## Computed change in volume per atom and distance to the site's neighbours of point defects in crystals that contain osmium

Below are 8 point defects in crystals that contain osmium. Their change in volume per atom and distance to the site's neighbours come from SevenNet-0 calculations carried out in SevenNet.

| crystal | crystal structure | defect | change in volume (%) | mean distance to neighbours (Å) |
|---|---|---|---|---|
| Li2NbOsO6 | R-3 | Ta-doped, cell of 40 atoms | 0.355 | 1.99 |
| OsO3 | ReO3 type | Cl-doped, cell of 32 atoms | −4.727 | 2.27 |
| LuOs3B2 | P6/mmm | P-doped, cell of 36 atoms | 1.236 | 2.34 |
| ThOsSi3 | I4mm | 6.67% Ge | 0.836 | 2.65 |
| UOs2Si2 | I4/mmm | Bi-doped, cell of 40 atoms | 2.498 | 2.71 |
| Os | hcp | Co-doped, cell of 36 atoms | −0.536 | 2.73 |
| Al2Os | I4/mmm | Zn-doped, −1.6% biaxial strain in the (001) plane, cell of 48 atoms | 0.369 | 2.83 |
| Ba2CaOsO6 | Fm-3m | Sr-doped, cell of 40 atoms | −0.714 | 2.96 |

Sr-doped Ba2CaOsO6 has the largest distance to the site's neighbours in the table, 2.96 Å, and Ta-doped Li2NbOsO6 the smallest, 1.99 Å. Sorting the crystals by change in volume per atom gives no clear pattern in their distance to the site's neighbours.